Data on sheets that contain chlorine: mean nearest-neighbour distance and layer spacing

Calculations with PET-MAD-S 1.6+D3(BJ) in UPET 0.3.1 gave the mean nearest-neighbour distance and layer spacing listed here for 15 sheets that contain chlorine.

```
crystal        form  mean nearest-neighbour distance (Å)  layer spacing (Å)
CaCl2O4    2 layers                                1.699              6.174
HfTiN2Cl2  2 layers                                2.186              8.012
NbS2Cl2    2 layers                                2.328              6.205
Re3S4Cl    2 layers                                2.376              7.901
Ti2AsPCl2  2 layers                                2.442              5.928
MgZnCl4    2 layers                                2.470              5.840
Re3Se4Cl   2 layers                                2.474              8.058
ScCl3      2 layers                                2.490              5.881
TiAsCl     3 layers                                2.493              5.924
MgCl2      4 layers                                2.498              5.857
CdHgPCl    3 layers                                2.533              6.944
LuYCl6     2 layers                                2.595              5.998
CdCl2      5 layers                                2.639              5.848
AgBiPCl    3 layers                                2.673              7.139
AgBiAsCl   4 layers                                2.711              7.236
```

At 2.711 Å, the mean nearest-neighbour distance of AgBiAsCl is the largest in the table. The smallest is that of CaCl2O4, at 1.699 Å. Sorting the crystals by layer spacing reveals no clear pattern in the mean nearest-neighbour distance. CaCl2O4 and NbS2Cl2 show that a similar layer spacing need not mean a similar mean nearest-neighbour distance. The layer spacings are 6.174 Å and 6.205 Å, the mean nearest-neighbour distances 1.699 Å and 2.328 Å.